Results for crystals that contain sulfur: net spin moments per atom

For 8 crystals that contain sulfur, net spin moments per atom were calculated with TPSS in VASP and are given in the table. Before these calculations, the structures had been relaxed with PBEsol. Mean atomic masses were taken from the formulas and were not a result of the calculations.

| crystal | structure | net moment per atom (μB) | mean atomic mass (u) |
|---|---|---|---|
| Mn2SeS | P3m1 | 2.49 | 55.23 |
| MnS2 | Fd-3m | 0.97 | 39.69 |
| K2MnCdCu2S4 | P-4m2 | 0.50 | 50.09 |
| Fe2Sb2PS | Pm | 0.18 | 69.71 |
| RhMoS2O2 | Cmmm | 0.18 | 49.16 |
| HfVS4 | P-4m2 | 0.17 | 59.61 |
| HfVS4 | Pc | 0.17 | 59.61 |
| FeCoSb2PS | Pm | 0.13 | 70.22 |

Of the crystals listed, Mn2SeS had the largest net spin moment per atom, 2.49 μB, and FeCoSb2PS the smallest net spin moment per atom, 0.13 μB. On the whole, a larger net spin moment per atom went with a lower mean atomic mass in this table. Against this tendency, Mn2SeS had a larger net spin moment per atom than RhMoS2O2 (2.49 μB and 0.18 μB) but a higher mean atomic mass (55.23 u and 49.16 u).